We calculate the minimum direct gap, ionisation energy, mean nearest-neighbour distance and electron affinity of 7 films that contain strontium. We use r2SCAN and run the calculations in VASP. The table below shows the results.

| crystal | crystal structure | film | minimum direct gap (eV) | ionisation energy (eV) | mean nearest-neighbour distance (Å) | electron affinity (eV) |
|---|---|---|---|---|---|---|
| SrWO4(001) | I4_1/a | 5.9 Å | 4.9 | 7.384 | 1.91 | 2.5 |
| SrBrF(100) | P4/nmm | 6.3 Å | 4.4 | 5.667 | 2.69 | 1.2 |
| SrZrO3(100) | Pnma | 8.7 Å | 4.0 | 6.064 | 2.12 | 2.0 |
| Sr2TiSnO6(100) | I4/m | 11.2 Å | 3.2 | 6.531 | 2.05 | 3.4 |
| SrMgSe2(110) | P4/mmm | 5.9 Å | 2.0 | 4.935 | 2.77 | 2.9 |
| SrZn2N2(11-20) | P-3m1 | 5.4 Å | 0.4 | 3.408 | 2.13 | 3.1 |
| SrZrO2(11-20) | R3m | 7.3 Å | 0.2 | 2.633 | 2.10 | 2.5 |

The ionisation energy and the minimum direct gap tend to rise together. A higher ionisation energy usually goes with a larger minimum direct gap. An exception is Sr2TiSnO6(100) against SrBrF(100). Its ionisation energy is higher (6.531 eV against 5.667 eV), yet its minimum direct gap is smaller (3.2 eV against 4.4 eV).